# Data brief on point defects in crystals that contain oxygen: maximum atomic spin moment, change in volume per atom and gap between filled and empty levels

The table lists 7 point defects in crystals that contain oxygen with their maximum atomic spin moment, change in volume per atom and gap between filled and empty levels. I calculated all values with r2SCAN+rVV10 in the unnamed plane-wave code.

```
crystal    crystal structure                      defect  max. spin moment of an atom (μB)  change in volume (%)  gap between filled and empty levels (eV)
CaCO3                   R-3c  Cl-doped, cell of 40 atoms                              0.21                 4.112                                     2.246
YVO4                  I4_1/a   P-doped, cell of 24 atoms                              0.37                 5.640                                     0.738
CrO3                    Ama2                     4.17% N                              0.54                -0.291                                     1.627
SrBi2O4                 C2/m  Cd-doped, cell of 28 atoms                              0.58                -0.781                                     0.763
ScInO3                   R3c  Ce-doped, cell of 40 atoms                              0.84                 1.384                                     0.000
Al2O3                   R-3c  Ni-doped, cell of 70 atoms                              2.04                 0.437                                     0.452
CrIn2TeO8               Cmmm  Br-doped, cell of 24 atoms                              2.33                 5.252                                     0.071
```

Cl-doped CaCO3 has the largest gap between filled and empty levels here (2.246 eV), while Ce-doped ScInO3 has the smallest (0.000 eV). I see a tendency for a larger gap between filled and empty levels to go with a smaller maximum atomic spin moment. It is not without exceptions. I note an exception in CrO3 with 4.17% N and P-doped YVO4. The gap between filled and empty levels is 1.627 eV for CrO3 with 4.17% N and 0.738 eV for P-doped YVO4, and the maximum atomic spin moment is 0.54 μB and 0.37 μB, so the maximum atomic spin moment of CrO3 with 4.17% N is larger.